The values of volume per atom and net spin moment per atom below were calculated, not measured. They cover 17 crystals that contain germanium and were obtained with PBE+U in VASP 6.6.1.

\begin{tabular}{lrrr}
\hline
crystal & structure & volume per atom (Å³) & net moment per atom (μB) \\
\hline
MnNi3GeO7 & P6\_3 & 10.71 & 0.000 \\
FeNi7Ge4O16 & P-1 & 11.08 & 0.071 \\
MnCoGeO4 & C2/m & 11.31 & 0.000 \\
Li5FeGe2O8 & C2 & 11.56 & 0.313 \\
Gd2MoGeO8 & I-4 & 12.70 & 1.167 \\
Ca8VGe2O14 & C2 & 13.44 & 0.040 \\
Sr3Cr2Ge4O14 & P1 & 13.77 & 0.261 \\
Y2FeGe4O12 & P-1 & 13.92 & 0.211 \\
GdAgGe2O6 & C2/c & 14.66 & 0.700 \\
BaMnGe2O7 & Cmcm & 15.00 & 0.000 \\
Sr2FeGe2O7 & P-42\_1m & 15.69 & 0.000 \\
BaCo2Ge2O8 & P1 & 16.66 & 0.615 \\
K3CoGe2O7 & C2/c & 17.70 & 0.308 \\
Eu2Ru3Si3Ge2 & Ibam & 17.84 & 0.000 \\
Eu7InCo4Ge12 & P4/m & 20.95 & 2.053 \\
GdAu3Ge & P4/nmm & 21.07 & 0.000 \\
EuCu2GeS4 & P3\_121 & 21.10 & 0.875 \\
\hline
\end{tabular}

No clear pattern links the net spin moment per atom to the volume per atom in this set. EuCu2GeS4 has the largest volume per atom in the table, at 21.10 Å³. MnNi3GeO7 has the smallest, at 10.71 Å³.